Computed values of the volume per atom and minimum optical phonon frequency are given for 11 crystals that contain copper. We used PBE+D4 within CP2K 2026.2. The mean atomic mass is not a computed result. It follows directly from the chemical formula.

```
crystal	structure	mean atomic mass (u)	volume per atom (Å³)	min. optical phonon at Γ (cm⁻¹)
CuO	P4_2/mmc	39.77	11.1	167
Li2CuAs	Heusler	38.09	13.1	76
InCuO2	R-3m	52.59	14.1	120
CuS	P4_2/mmc	47.80	17.8	118
CaCuSeO	Pmmm	49.65	18.4	-161
CuSe	P4_2/mmc	71.26	20.8	95
CuSe3	P4/mmm	75.11	20.9	15
CuAgCl2	P-4m2	60.58	22.3	-83
CuAuBr2	P-4m2	105.08	23.2	-70
InCuSe2	I-42d	84.08	24.6	62
CuHgBr2	P-4m2	105.99	25.8	-74
```

A higher minimum optical phonon frequency usually goes with a smaller volume per atom in this set. Compare InCuSe2 with CaCuSeO. The minimum optical phonon frequency is higher for InCuSe2 (62 cm⁻¹ against -161 cm⁻¹). The volume per atom is larger for InCuSe2 (24.6 Å³ against 18.4 Å³). The minimum optical phonon frequency reaches its maximum of 167 cm⁻¹ for CuO. Its minimum, -161 cm⁻¹, belongs to CaCuSeO. Moving one element down its group gives CuO 167 cm⁻¹, CuS 118 cm⁻¹, CuSe 95 cm⁻¹. The minimum optical phonon frequency decreases steadily. We report imaginary phonon frequencies as negative numbers in the table. Any such entry marks the structure as unstable in its present form.